The table below lists the band gaps of 9 crystals that contain oxygen, which I calculated with LDA in Quantum ESPRESSO. These values rest on structures that had already been relaxed, using rVV10 rather than the present method. I have included the mean atomic mass, but it was not calculated in the same sense as the other columns. It comes from the formula alone.

| crystal | structure | band gap (eV) | mean atomic mass (u) |
|---|---|---|---|
| AgCNO | P2_1/m | 2.91 | 37 |
| ZnO | P4/nmm | 0.00 | 41 |
| CaSnO2 | P4mm | 1.37 | 48 |
| PbO | Pbcm | 1.84 | 112 |
| Ba2TaBiO6 | Pmm2 | 1.89 | 76 |
| ZnWO4 | I4_1/a | 1.86 | 52 |
| Pb2SeO | P-4m2 | 0.00 | 127 |
| ZnWO4 | C2/c | 3.03 | 52 |
| SnO | P4/nmm | 0.41 | 67 |

In this set, the band gap and the mean atomic mass appear to vary independently of each other. PbO and ZnWO4 (I4_1/a) have nearly the same band gap (1.84 eV and 1.86 eV), but their mean atomic mass differs clearly: 112 u against 52 u.

Band gaps calculated with LDA are usually smaller than measured ones.